The band gaps given here for 10 crystals that contain oxygen are calculated values (PBE, VASP 6.6.1). The structures used in these calculations had previously been relaxed with PBEsol. The mean atomic mass is not a calculated result but follows directly from the chemical formula.

```
crystal              mean atomic mass (u)  band gap (eV)
Ti4MnFeO8 (F-43m)                      31            0.0
Ti3TaO8 (Immm)                         38            0.0
Sr2ZrTiO6 (Pmm2)                       41            2.6
BaCoO3 (P6_3/mmc)                      49            0.0
Sr2RuSnO6 (C2/m)                       49            0.0
LiFeO2 (R-3m)                          24            0.0
CsNb2BiO7 (P4/mmm)                     58            1.6
ZrSiO4 (P6_3mc)                        31            4.9
SiO2 (C222_1)                          20            5.6
Cs2NbW2SbO12 (C2/m)                    58            2.9
```

No clear relation between the band gap and the mean atomic mass is apparent in this table.